Calculated maximum atomic spin moment, distance to the site's neighbours, change in volume per atom and gap between filled and empty levels of point defects in crystals that contain oxygen

The values in the table are the maximum atomic spin moment, distance to the site's neighbours, change in volume per atom and gap between filled and empty levels of 8 point defects in crystals that contain oxygen, each calculated with r2SCAN in VASP 6.6.1.

```
crystal    crystal structure                      defect  max. spin moment of an atom (μB)  mean distance to neighbours (Å)  change in volume (%)  gap between filled and empty levels (eV)
Si3GeO8                   C2  Al-doped, cell of 24 atoms                             0.167                            1.732                   3.8                                       0.1
WMoO6                   P4cc   N-doped, cell of 32 atoms                             0.539                            1.810                   0.5                                       0.0
LaFe2BiO6                 R3  Ni-doped, cell of 30 atoms                             3.956                            2.023                  -1.0                                       0.0
RhBO3                   R-3c  Ru-doped, cell of 40 atoms                             0.819                            2.041                   0.3                                       0.8
In2O3                   R-3c                      25% Cd                             0.161                            2.284                   2.1                                       0.0
TaNO                  P2_1/c   P-doped, cell of 24 atoms                             0.293                            2.441                   2.9                                       0.7
Na3BiO4                 P2/c  Ag-doped, cell of 32 atoms                             0.019                            2.457                   1.3                                       0.0
BaSrO2                 P-6m2   N-doped, cell of 36 atoms                             0.556                            2.709                   0.8                                       1.4
```

Where the change in volume per atom was larger, the maximum atomic spin moment was usually smaller. One exception was Al-doped Si3GeO8 compared with Ag-doped Na3BiO4. Its change in volume per atom was larger, at 3.8 % versus 1.3 %, but its maximum atomic spin moment, at 0.167 μB, was larger than the 0.019 μB of Ag-doped Na3BiO4. The maximum atomic spin moment ranged from 0.019 μB for Ag-doped Na3BiO4 to 3.956 μB for Ni-doped LaFe2BiO6.